Table of band gaps: crystals that contain oxygen

We calculated band gaps for 9 crystals that contain oxygen with LDA, running VASP. The values follow. Before these calculations, all structures had been relaxed with PBEsol. Unlike the other columns, mean atomic mass is taken from the formula, not calculated.

```
crystal     structure  band gap (eV)  mean atomic mass (u)
BaBiO3          Fm-3m          0.000                  78.9
Sr3Zr2HfO9       Cmmm          3.353                  51.2
TiTaGe2O6      P4/mmm          0.000                  47.0
Ta2NbVO8         Pmmm          0.000                  52.8
Ge2SnO6          C2/c          2.181                  40.0
TiSnPb2O6        Pmm2          2.168                  67.7
Sr2TiNbO6      P4/mmm          0.000                  41.2
PbZrO3           Amm2          2.552                  69.3
Ta2O5            Pmmn          2.163                  63.1
```

Knowing the band gap of a crystal here says little about its mean atomic mass. Ge2SnO6 and Ta2O5 have nearly the same band gap, 2.181 eV and 2.163 eV, but clearly different mean atomic masses, 40.0 u and 63.1 u.